## Crystals that contain tellurium, formation energy and maximum zone-centre phonon frequency without LO shift from calculation

Calculations with LDA in Quantum ESPRESSO 7.5 give the formation energy and maximum zone-centre phonon frequency without LO shift of the 10 crystals that contain tellurium shown in the table. Mean atomic mass is fixed by the formula and needs no calculation.

```
crystal           formation energy (eV/atom)  mean atomic mass (u)  max. phonon at Γ, no LO shift (cm⁻¹)
BaAgTeF (P4/nmm)                     −2.0494                 97.95                                   256
BaAuTeF (P4/nmm)                     −1.9543                120.22                                   244
Zn5TeS4 (I-4m2)                      −0.7538                 58.27                                   324
Zn4TeSe2S (Amm2)                     −0.6056                 72.39                                   292
MoTeSe (P-6m2)                       −0.4550                100.84                                   342
ScIn3Te4 (I-42m)                     −0.4539                112.48                                   232
Sn3TeSe2 (P-3m1)                     −0.3817                106.95                                   155
In2CdTe4 (I-4)                       −0.3059                121.78                                   179
Hg4TeSe2S (Amm2)                     −0.1519                140.00                                   241
Hg4Te3Se (P-43m)                     −0.1179                158.02                                   156
```

The highest formation energy, −0.1179 eV/atom, belongs to Hg4Te3Se, the lowest, −2.0494 eV/atom, to BaAgTeF. In most cases the formation energy is higher where the mean atomic mass is higher. Although the mean atomic mass of BaAuTeF is higher than that of MoTeSe (120.22 u against 100.84 u), its formation energy is lower (−1.9543 eV/atom against −0.4550 eV/atom).